## Films with (110) faces: calculated band gap, ionisation energy and surface energy

For 13 films with (110) faces I calculated the band gap, ionisation energy and surface energy with PBEsol, running the calculations in the unnamed plane-wave code. The results are in the table that follows.

\begin{tabular}{lrrrrr}
\hline
crystal & crystal structure & film & band gap (eV) & ionisation energy (eV) & surface energy (J/m²) \\
\hline
HgTe(110) & zinc blende & 11.6 Å & 0.380 & 4.827 & 0.2 \\
BSbO4(110) & I4\_1/amd & 4.4 Å & 1.525 & 8.029 & 1.2 \\
CdPb4Te5(110) & I4/m & 7.1 Å & 0.902 & 4.351 & 0.3 \\
GaP(110) & zinc blende & 3.8 Å & 1.772 & 5.588 & 0.7 \\
LaH3(110) & Fm-3m & 7.8 Å & 0.899 & 2.757 & 0.8 \\
In2SbAs(110) & I-42d & 11.2 Å & 0.616 & 4.702 & 0.5 \\
Cu4SeO(110) & P-43m & 6.6 Å & 0.594 & 5.203 & 0.4 \\
GaAlAs2(110) & I-42d & 6.0 Å & 0.197 & 5.199 & 0.8 \\
Mg2C(110) & antifluorite & 7.7 Å & 0.277 & 3.942 & 1.4 \\
KNaSe(110) & half-Heusler & 5.2 Å & 2.016 & 3.701 & 0.2 \\
Sr2SnO4(110) & Cmce & 10.4 Å & 2.236 & 5.131 & 1.2 \\
HfSiO4(110) & I4\_1/amd & 11.6 Å & 4.577 & 7.923 & 1.4 \\
Pb2SeS(110) & P4mm & 9.2 Å & 0.724 & 4.465 & 0.3 \\
\hline
\end{tabular}

There is no clear tendency linking the ionisation energies and the band gaps of these crystals.